**Computed density of states near the Fermi level, mean nearest-neighbour distance and formation energy for crystals that contain palladium**

Calculations with PBEsol in VASP were carried out for 9 crystals that contain palladium. The resulting density of states near the Fermi level, mean nearest-neighbour distance and formation energy are summarized in the table.

```
crystal             DOS within 0.2 eV of the Fermi level (states/eV per atom)  mean nearest-neighbour distance (Å)  formation energy (eV/atom)
MnNi6Pd (P4/mmm)                                                         1.48                                 2.48                     -0.0132
Co2Pd4Si3 (Amm2)                                                         0.61                                 2.34                     -0.6173
PdPtSbAs (P3m1)                                                          0.53                                 2.66                     -0.3548
TiFeNi3Pd3 (P-4m2)                                                       0.50                                 2.56                     -0.3002
Pd3Bi2Te2 (R-3m)                                                         0.41                                 2.73                     -0.2728
AgAuPdSn (Pm)                                                            0.39                                 2.82                     -0.2373
PdPt3Si2Ge2 (Pm)                                                         0.25                                 2.44                     -0.6167
PdPt2IrSi4 (Pm)                                                          0.24                                 2.41                     -0.7419
Li4NiPdAs4 (C2/m)                                                        0.20                                 2.52                     -0.4843
```

- A broad positive relation between formation energy and mean nearest-neighbour distance is seen: the crystals with a higher formation energy mostly show a larger mean nearest-neighbour distance.
- An exception to this tendency is provided by MnNi6Pd and PdPtSbAs: MnNi6Pd has the higher formation energy of the two (-0.0132 eV/atom against -0.3548 eV/atom), yet its mean nearest-neighbour distance (2.48 Å) is smaller than that of PdPtSbAs (2.66 Å).
- When the table is divided into the 3 crystals that contain silicon and the others, mean formation energies of -0.6586 eV/atom and -0.2771 eV/atom are found, respectively.

Calculations of this kind do not show whether all of these crystals can be made, and some of them exist only on paper.